The table summarizes PW91 results from SIESTA 5.4.2 for the volume per atom and density of 8 crystals of four elements. Only the mean atomic mass is not computed here. It is fixed by the formula of each crystal.

| crystal | structure | volume per atom (Å³) | density (g/cm³) | mean atomic mass (u) |
|---|---|---|---|---|
| TiCrCO | Cm | 9.7 | 5.476 | 31.97 |
| YTi2CuO6 | Pmn2_1 | 11.4 | 5.006 | 34.42 |
| ScZnTlO4 | R3m | 13.6 | 6.584 | 54.10 |
| LiHf2GaO6 | Pmm2 | 13.9 | 6.349 | 52.96 |
| ZrTiPb2O6 | P4mm | 14.1 | 7.631 | 64.95 |
| Ba2ZrSnO6 | P4/mmm | 15.0 | 6.440 | 58.06 |
| Al2Ga2Sb3P | Amm2 | 28.0 | 4.374 | 73.71 |
| La12Mg2InPb | P1 | 34.1 | 6.206 | 127.35 |

Broadly, crystals with a higher mean atomic mass also tend to have a larger volume per atom. Not every crystal follows this pattern. Compare ScZnTlO4 and LiHf2GaO6, whose mean atomic mass values are 54.10 u and 52.96 u, respectively. Although the mean atomic mass of ScZnTlO4 is higher, its volume per atom (13.6 Å³) is smaller than that of LiHf2GaO6 (13.9 Å³).